Calculated values: band gap and effective electron mass of single layers

For 9 single layers, the band gap and effective electron mass were computed with PBEsol using GPAW with local orbitals, and the results are given in the table. Before these calculations, all structures had been relaxed using r2SCAN.

```
crystal      band gap (eV)  electron mass (mₑ)
Bi2Se3                1.10                 0.1
Mg2Br3Cl              3.53                 0.5
Mg2IBr3               3.49                 0.4
Bi2Te3                1.04                 0.1
BiSb3Te3Se3           0.53                 0.1
Sc3BiTe3Se3           1.10                 0.9
BiAs3Te3Se3           0.49                 0.1
ScGeBiS4              1.22                 0.3
ScGeBiSe4             1.01                 0.2
```

In most cases, a crystal with a larger band gap than another also has the larger effective electron mass of the two. Against this tendency, the effective electron mass of Bi2Se3 is smaller than that of ScGeBiSe4, 0.1 mₑ as opposed to 0.2 mₑ, even though Bi2Se3 has the larger band gap of the two (1.10 eV as opposed to 1.01 eV). Separating the 5 crystals that contain selenium from the rest gives mean band gap values of 0.85 eV and 2.32 eV respectively. Among these crystals, Mg2Br3Cl shows the largest band gap (3.53 eV), while BiAs3Te3Se3 shows the smallest (0.49 eV).